Calculated Poisson's ratio, transverse speed of sound and mean nearest-neighbour distance (method PET-MAD-S 1.6, code UPET) are tabulated for 9 crystals of space group C2/m.

| crystal | Poisson's ratio | transverse speed of sound (km/s) | mean nearest-neighbour distance (Å) |
|---|---|---|---|
| Cu3AuSn4 | 0.3506 | 1.753 | 2.5998 |
| Mg3SbAs | 0.3205 | 2.287 | 2.7215 |
| NbW2Mo3 | 0.2838 | 2.731 | 2.7388 |
| MgCd2C3N6 | 0.3482 | 2.783 | 1.4978 |
| Hf2Ta3C5 | 0.2450 | 3.290 | 2.2424 |
| MgZn2C3N6 | 0.3409 | 3.334 | 1.4620 |
| Si3Sn | 0.2520 | 3.455 | 2.4062 |
| SrTaNO2 | 0.2367 | 3.637 | 2.1181 |
| Mg2ZnC3N6 | 0.3221 | 3.744 | 1.4643 |

In the table, Cu3AuSn4 has the lowest transverse speed of sound, 1.753 km/s, and Mg2ZnC3N6 the highest, 3.744 km/s. A larger mean nearest-neighbour distance mostly goes with a lower transverse speed of sound. Compare Si3Sn and MgCd2C3N6: mean nearest-neighbour distance 2.4062 Å and 1.4978 Å, transverse speed of sound 3.455 km/s and 2.783 km/s. Despite the larger mean nearest-neighbour distance, Si3Sn has the higher transverse speed of sound. Averaged over the 4 crystals that contain nitrogen, the transverse speed of sound is 3.375 km/s, against 2.703 km/s for the rest.